This table lists the effective electron mass and band gap of 17 crystals of three elements. The values were calculated with revTPSS in VASP 6.6.1. Before these calculations, all structures were relaxed with PBEsol. Unlike the other values, the mean atomic mass is not a result of the calculations. It is taken from the formula.

```
crystal                    mean atomic mass (u)  electron mass (mₑ)  band gap (eV)
In4SbP3 (I-42m)                           84.25                0.03           0.35
ZnCdSe2 (P3m1)                            83.93                0.09           0.96
ZnHgS2 (P3m1)                             82.52                0.09           0.59
PbZrO3 (cubic perovskite)                 69.28                0.26           2.40
Ga2AsP (P-4m2)                            61.34                0.08           1.29
Na3PSe4 (P-42_1c)                         51.98                0.49           1.20
ZnGeP2 (I-42d)                            49.99                0.34           1.19
Ga3InN4 (Amm2)                            47.50                0.08           0.67
YGa3N4 (Amm2)                             44.26                0.13           0.93
ScInO3 (R3c)                              41.55                0.37           2.93
Zn4Ga2O7 (P6_3/mmc)                       39.46                0.17           0.95
Mg2BrCl3 (P-6m2)                          39.14                0.38           3.32
AlInO3 (R3c)                              37.96                0.28           2.49
SiGe5N8 (I-4)                             35.95                0.24           2.36
VGaO4 (Cmmm)                              30.78                0.73           0.54
CaSeO4 (F-43m)                            30.51                0.42           3.09
Si7SnC8 (R3m)                             25.71                0.45           0.41
```

The effective electron mass and the mean atomic mass seem to move in opposite directions. There may be exceptions to this. One exception can be seen when Na3PSe4 is compared with SiGe5N8. Na3PSe4 has the larger effective electron mass, 0.49 mₑ against 0.24 mₑ. But its mean atomic mass is higher, 51.98 u against 35.95 u. VGaO4 has an effective electron mass of 0.73 mₑ. This is the largest effective electron mass in the table. In4SbP3 has the smallest effective electron mass, at 0.03 mₑ.